These are my r2SCAN+D4 results from VASP 6.6.1 for 16 crystals of three elements, listing the minimum direct gap and mean nearest-neighbour distance of each.

```
crystal          structure  minimum direct gap (eV)  mean nearest-neighbour distance (Å)
LiHO                P4/nmm                     5.01                                1.287
CaCO3                 R-3c                     5.83                                1.504
LiBO2                I-42d                     8.20                                1.596
AlSbO4                 I-4                     3.95                                1.767
LiAlO2                R-3m                     7.73                                1.950
LaAlO3    cubic perovskite                     4.15                                2.044
KCdF3     cubic perovskite                     5.63                                2.377
La2SO2               P-3m1                     3.61                                2.538
Al2TeSe             P6_3mc                     1.86                                2.547
MgCd2Se3              P3m1                     1.55                                2.605
LaClO               P4/nmm                     4.58                                2.637
ZnCdTe2                R3m                     1.26                                2.686
InAlSb2               P3m1                     0.90                                2.710
NaInSe2               R-3m                     1.75                                2.824
Rb3TeF               Pm-3m                     2.83                                2.982
La2Te2S               R-3m                     1.53                                3.100
```

Of all the entries, LiBO2 comes out with the largest minimum direct gap (8.20 eV), while the smallest minimum direct gap belongs to InAlSb2 (0.90 eV). As a rough trend, the entries with a larger minimum direct gap have a smaller mean nearest-neighbour distance. It doesn't hold for every pair. For LiAlO2 I get a minimum direct gap of 7.73 eV and a mean nearest-neighbour distance of 1.950 Å, for LiHO a minimum direct gap of 5.01 eV and a mean nearest-neighbour distance of 1.287 Å, so LiAlO2 has the larger minimum direct gap but its mean nearest-neighbour distance is larger. Averaged over the 3 crystals that contain lithium, the minimum direct gap is 6.98 eV. For the rest it is 3.03 eV.